The effective electron mass and effective hole mass of crystals that contain sulfur compared

Consider the 16 crystals that contain sulfur in the table below, whose effective electron mass and effective hole mass have been obtained from LAK calculations run in VASP. The calculations were done on structures relaxed beforehand with a separate method, PBEsol. The mean atomic mass is fixed by the formula, so it is not among the calculated results.

```
crystal	electron mass (mₑ)	hole mass (mₑ)	mean atomic mass (u)
Sn2Se3S (C2)	0.3	0.53	84.4
Cs2Pt3Se2S2 (Fmm2)	0.9	0.99	119.2
MgZn2S3 (Pmn2_1)	0.2	0.57	41.9
Au3PS4 (Pmn2_1)	0.5	0.72	93.8
Zn2TeS (P-4m2)	0.2	0.31	72.6
Na3PSe2S2 (P2_1)	0.6	0.91	40.3
LiAg2PS4 (I-42m)	1.2	1.06	47.7
Zn2SeS (P-4m2)	0.2	0.38	60.4
Cd4Te2SeS (Pmm2)	0.1	0.27	102.0
Na2Zn2CS (P4mm)	0.2	0.90	36.8
Zn4HgSe2S3 (R3m)	0.2	0.51	71.6
ZnCdSeS (P3m1)	0.2	0.43	72.2
TiSnS4 (Imma)	0.3	0.33	49.1
Ag3PS4 (Pmn2_1)	0.3	0.87	60.4
SrLi4CS (P-6m2)	0.3	0.74	22.8
Cd5SeS4 (R3m)	0.2	0.46	76.9
```

Of all the crystals in the table, LiAg2PS4 has the largest effective hole mass, 1.06 mₑ, and Cd4Te2SeS the smallest, 0.27 mₑ. If we order the crystals by effective electron mass, the effective hole mass mostly increases along the list, so a larger effective electron mass tends to come with a larger effective hole mass. One exception is TiSnS4 compared with MgZn2S3. Its effective electron mass of 0.3 mₑ exceeds the 0.2 mₑ of MgZn2S3, while its effective hole mass of 0.33 mₑ is smaller than the 0.57 mₑ of MgZn2S3. Once more the tendency fails for Sn2Se3S and Na2Zn2CS. Of the two, Sn2Se3S shows the larger effective electron mass, 0.3 mₑ against 0.2 mₑ, but Sn2Se3S's effective hole mass of 0.53 mₑ is smaller than the value of 0.90 mₑ obtained for Na2Zn2CS. Averaging the effective hole mass over the 4 crystals that contain phosphorus gives 0.89 mₑ, compared with 0.54 mₑ for the rest.